**Results for crystals of the NiAs type: density of states near the Fermi level, mean nearest-neighbour distance and lattice parameter c**

Below are the density of states near the Fermi level, mean nearest-neighbour distance and lattice parameter c of 10 crystals of the NiAs type. All values were calculated with optB88-vdW using VASP 6.6.1.

```
crystal  DOS within 0.2 eV of the Fermi level (states/eV per atom)  mean nearest-neighbour distance (Å)  c (Å)
PdSb                                                         0.466                                2.787   5.71
PtSb                                                         0.476                                2.800   5.57
InAs                                                         0.454                                2.897   6.92
NiSb                                                         0.569                                2.616   5.19
MnAs                                                         0.715                                2.512   5.50
NiSe                                                         0.665                                2.511   5.26
NiBi                                                         0.671                                2.692   5.27
NiTe                                                         0.641                                2.675   5.33
PtSn                                                         0.402                                2.773   5.53
NiS                                                          0.693                                2.384   5.23
```

Density of states near the Fermi level and mean nearest-neighbour distance tend to move in opposite directions here: a larger mean nearest-neighbour distance mostly comes with a lower density of states near the Fermi level. One exception is PtSb: its mean nearest-neighbour distance is larger than that of PtSn (2.800 Å against 2.773 Å), yet its density of states near the Fermi level is higher (0.476 states/eV per atom against 0.402 states/eV per atom). Another such case involves NiBi and NiSb. Although the mean nearest-neighbour distance of NiBi (2.692 Å) is larger than that of NiSb (2.616 Å), the density of states near the Fermi level of NiBi is higher, at 0.671 states/eV per atom compared with 0.569 states/eV per atom.